## Calculated volume per atom and elastic constant C44 for crystals that contain tungsten

The volume per atom and elastic constant C44 in this table come from MACE-MPA-0+D3(BJ) calculations in MACE 0.3.16 and cover 7 crystals that contain tungsten. The mean atomic mass needs no calculation and follows directly from each formula.

| crystal | structure | volume per atom (Å³) | mean atomic mass (u) | C44 (GPa) |
|---|---|---|---|---|
| WMoSe4 | P-6m2 | 20.48 | 99 | 15.7 |
| WMoTe4 | P-6m2 | 24.53 | 132 | 14.7 |
| WMoTe2S2 | P-6m2 | 20.79 | 100 | 13.4 |
| WMoSe2S2 | P-6m2 | 19.24 | 84 | 12.3 |
| WMoS4 | P-6m2 | 17.87 | 68 | 11.3 |
| ZnWO4 | F-43m | 26.98 | 52 | 11.2 |
| WS2 | R3m | 17.67 | 83 | 7.9 |

Where the mean atomic mass is higher, the elastic constant C44 is usually higher too. One exception is WMoTe4: its mean atomic mass is higher than that of WMoSe4 (132 u against 99 u), yet its elastic constant C44 is lower (14.7 GPa against 15.7 GPa). Averaged over the 4 crystals that contain sulfur, the elastic constant C44 is 11.2 GPa, against 13.9 GPa for the rest.